### Films with (11-20) faces: electron affinity, ionisation energy and band gap

We calculated electron affinity, ionisation energy and band gap for 11 films with (11-20) faces. The method was HSE06@PBE. The program was GPAW. The results are listed below. Geometries were taken from an r2SCAN relaxation done beforehand.

\begin{tabular}{lrrrrr}
\hline
crystal & crystal structure & film & electron affinity (eV) & ionisation energy (eV) & band gap (eV) \\
\hline
AlSb(11-20) & wurtzite & 13.0 Å & 3.60 & 5.2 & 1.6 \\
InP(11-20) & wurtzite & 6.2 Å & 3.98 & 5.9 & 1.9 \\
HfSiC2(11-20) & P3m1 & 6.7 Å & 2.20 & 4.1 & 1.9 \\
AlBPN(11-20) & P3m1 & 7.9 Å & 3.13 & 5.6 & 2.5 \\
ZnHgSeS(11-20) & P3m1 & 6.1 Å & 3.97 & 6.5 & 2.6 \\
MgHg2S3(11-20) & P3m1 & 4.1 Å & 3.80 & 6.6 & 2.8 \\
Al2AsP(11-20) & R3m & 3.9 Å & 3.39 & 6.3 & 2.9 \\
MgPbSe2(11-20) & R-3m & 4.1 Å & 2.77 & 5.8 & 3.0 \\
CsLuS2(11-20) & R-3m & 8.1 Å & 1.49 & 4.9 & 3.4 \\
SiGe(11-20) & wurtzite & 3.9 Å, H-capped & 2.17 & 5.9 & 3.8 \\
CsClO3(11-20) & R3m & 9.5 Å & 0.78 & 7.4 & 6.6 \\
\hline
\end{tabular}

The band gap ranges from 1.6 eV for AlSb(11-20) to 6.6 eV for CsClO3(11-20). Where the electron affinity is larger, the band gap is usually smaller. MgHg2S3(11-20) and HfSiC2(11-20) are one exception to this. The electron affinity of MgHg2S3(11-20) is larger (3.80 eV against 2.20 eV). Its band gap is larger (2.8 eV against 1.9 eV).